**Volume per atom and density in a set of crystals that contain antimony**

This table collects calculated volume per atom and density for 12 crystals that contain antimony, obtained with RPBE in VASP. The mean atomic mass was not calculated with the method above. It follows from the chemical formula.

| crystal | structure | volume per atom (Å³) | mean atomic mass (u) | density (g/cm³) |
|---|---|---|---|---|
| Ta3Sb | Pm-3n | 18.9 | 166.15 | 14.6 |
| PtSb | rock salt | 21.7 | 158.42 | 12.1 |
| InSb | I-4m2 | 29.3 | 118.29 | 6.7 |
| RuSb2 | Pnnm | 22.2 | 114.86 | 8.6 |
| PdSb | NiAs type | 21.6 | 114.09 | 8.8 |
| GaSb3 | Fm-3m | 26.3 | 108.75 | 6.9 |
| YSb | CsCl type | 28.4 | 105.33 | 6.2 |
| YSb | rock salt | 30.7 | 105.33 | 5.7 |
| GaSb | I-4m2 | 24.9 | 95.74 | 6.4 |
| GaSb | zinc blende | 31.1 | 95.74 | 5.1 |
| LiSb2 | Fddd | 25.5 | 83.49 | 5.4 |
| Mg3Sb2 | P-3m1 | 27.3 | 63.29 | 3.8 |

As a tendency, the mean atomic mass increases with the density, so crystals with a higher density mostly show a higher mean atomic mass. PdSb and InSb break the pattern. The density is 8.8 g/cm³ for PdSb and 6.7 g/cm³ for InSb, yet the mean atomic mass of PdSb, 114.09 u, is lower than the 118.29 u of InSb. Density is the mean atomic mass divided by the volume per atom. For InSb the volume per atom is 29.3 Å³, against 21.6 Å³ for PdSb, and this outweighs the heavier atoms of InSb, which is therefore the less dense crystal. The highest density belongs to Ta3Sb, at 14.6 g/cm³, while Mg3Sb2 has the lowest, at 3.8 g/cm³.